## Density, band gap, density of states near the Fermi level and mean nearest-neighbour distance of crystals that contain oxygen: calculated values

Calculations with r2SCAN in VASP 6.6.1 gave the density, band gap, density of states near the Fermi level and mean nearest-neighbour distance for 9 crystals that contain oxygen, which are tabulated below.

| crystal | structure | density (g/cm³) | band gap (eV) | DOS within 0.2 eV of the Fermi level (states/eV per atom) | mean nearest-neighbour distance (Å) |
|---|---|---|---|---|---|
| SrZnO2 | P4/mmm | 5.545 | 0.00 | 0.056 | 2.1737 |
| Ba2TaRuO6 | P4/mmm | 8.066 | 0.00 | 0.203 | 2.1557 |
| Sr2HfNbO6 | I4/m | 6.745 | 0.00 | 0.255 | 2.1562 |
| SrCu2O3 | Cmmm | 5.484 | 0.00 | 0.302 | 2.0188 |
| RbBiO3 | cubic perovskite | 7.319 | 0.00 | 0.367 | 2.3103 |
| InAg2SbO5 | P4mm | 6.817 | 0.00 | 0.481 | 2.1290 |
| Ba2CoWO6 | Fm-3m | 7.697 | 0.00 | 0.503 | 2.1401 |
| KAlRu2O6 | Imm2 | 5.602 | 0.00 | 0.576 | 1.9122 |
| RbO | rock salt | 3.689 | 0.00 | 3.717 | 2.8370 |

The density of states near the Fermi level and the mean nearest-neighbour distance did not follow each other in any evident way. The largest mean nearest-neighbour distance in the table was found for RbO, at 2.8370 Å, and the smallest for KAlRu2O6, at 1.9122 Å.